A table of crystals of three elements with their volumes per atom

Calculations with PBEsol in GPAW supply the volumes per atom of 14 crystals of three elements, and these values make up the table below. The mean atomic mass requires no calculation of the kind described above, since it is fixed by the formula.

<table>
<tr><th>crystal</th><th>volume per atom (Å³)</th><th>mean atomic mass (u)</th></tr>
<tr><td>Si2Ge9C5 (Pm)</td><td>16.461</td><td>48.1</td></tr>
<tr><td>Si3SnSe8 (P-4)</td><td>26.794</td><td>69.6</td></tr>
<tr><td>TlCu4Se3 (P4/mmm)</td><td>18.605</td><td>86.9</td></tr>
<tr><td>LiRu3Si2 (P6/mmm)</td><td>15.397</td><td>61.1</td></tr>
<tr><td>ZnCo2C (Heusler)</td><td>9.433</td><td>48.8</td></tr>
<tr><td>Tl4Au6S5 (P31m)</td><td>25.408</td><td>144.0</td></tr>
<tr><td>AlGa5N6 (P31m)</td><td>11.605</td><td>38.3</td></tr>
<tr><td>AlCuSn (Fmmm)</td><td>17.414</td><td>69.7</td></tr>
<tr><td>BaNaBi (P-62m)</td><td>35.973</td><td>123.1</td></tr>
<tr><td>TiZn2Pd (Heusler)</td><td>14.082</td><td>71.3</td></tr>
<tr><td>GaIn3Bi4 (P-43m)</td><td>36.067</td><td>156.3</td></tr>
<tr><td>CaTi4O8 (R-3m)</td><td>12.795</td><td>27.7</td></tr>
<tr><td>ZnSnAs2 (I-42d)</td><td>25.011</td><td>83.5</td></tr>
<tr><td>YAl2Si2 (P-3m1)</td><td>19.645</td><td>39.8</td></tr>
</table>

The volume per atom ranges from 9.433 Å³ for ZnCo2C to 36.067 Å³ for GaIn3Bi4. In most cases, the crystals whose volume per atom is larger are also those whose mean atomic mass is higher. One exception is YAl2Si2. Its volume per atom of 19.645 Å³ exceeds the 14.082 Å³ of TiZn2Pd, while its mean atomic mass, at 39.8 u, is lower than that of TiZn2Pd, at 71.3 u.